The table lists 9 crystals that contain chlorine together with their formation energy, volume per atom and net spin moment per atom, as calculated with PBE in Quantum ESPRESSO.

```
crystal,structure,formation energy (eV/atom),volume per atom (Å³),net moment per atom (μB)
MgVPCl,P4/mmm,-0.47,17.75,0.00
Cs2CrAgCl6,P-3m1,-1.43,31.32,0.30
Na2V3Cl8,R-3m,-1.39,23.82,0.69
Rb2MnAuCl6,P-3m1,-1.20,28.36,0.40
K3Co2Cl7,I4/mmm,-1.24,25.08,0.49
K2FeCuCl6,P4/mmm,-1.20,24.14,0.45
NiH4BrClO2,Cm,-0.83,13.74,0.22
LiFeCl4,Cmmm,-1.10,22.91,0.83
K3Mo2Cl9,P6_3/mmc,-1.41,27.95,0.29
```

Of the crystals in the table, Cs2CrAgCl6 has the largest volume per atom, at 31.32 Å³, and NiH4BrClO2 the smallest, at 13.74 Å³. On the whole, the formation energy goes down as the volume per atom goes up, although some crystals may not fit the trend. Rb2MnAuCl6 and Na2V3Cl8 go against this. The volume per atom of Rb2MnAuCl6 is larger (28.36 Å³ versus 23.82 Å³), but its formation energy, -1.20 eV/atom, is higher than the -1.39 eV/atom of Na2V3Cl8.